Below are 8 crystals that contain molybdenum with their density of states near the Fermi level, volume per atom and density, as calculated using GPAW with PBE. Mean atomic masses were derived from the formulas, not obtained from the calculations.

```
crystal     structure  DOS within 0.2 eV of the Fermi level (states/eV per atom)  volume per atom (Å³)  mean atomic mass (u)  density (g/cm³)
AlMo6Sn          Pm-3                                                      0.587                 16.05                 90.17             9.33
Mo2S3          P2_1/m                                                      0.444                 16.68                 57.62             5.74
TiNi2Pt2Mo       C2/m                                                      0.795                 14.06                108.56            12.82
Nb2MoSi6         Immm                                                      0.300                 14.43                 50.03             5.76
TaMo5            Cmmm                                                      0.539                 16.12                110.12            11.34
IrMo             Pmma                                                      0.709                 14.93                144.09            16.03
Hf2NbMoC4        Cmm2                                                      0.729                 12.06                 74.23            10.22
TaMo2Si6         C222                                                      0.299                 13.95                 60.15             7.16
```

As a general tendency, a higher mean atomic mass goes with a higher density in this table. One exception: AlMo6Sn has the higher mean atomic mass (90.17 u against 74.23 u for Hf2NbMoC4), yet its density (9.33 g/cm³) is lower than that of Hf2NbMoC4 (10.22 g/cm³). Compared with Hf2NbMoC4, AlMo6Sn has heavier atoms, yet it is less dense. The larger volume per atom, 16.05 Å³ against 12.06 Å³, accounts for this. The highest density in the table belongs to IrMo (16.03 g/cm³), the lowest to Mo2S3 (5.74 g/cm³).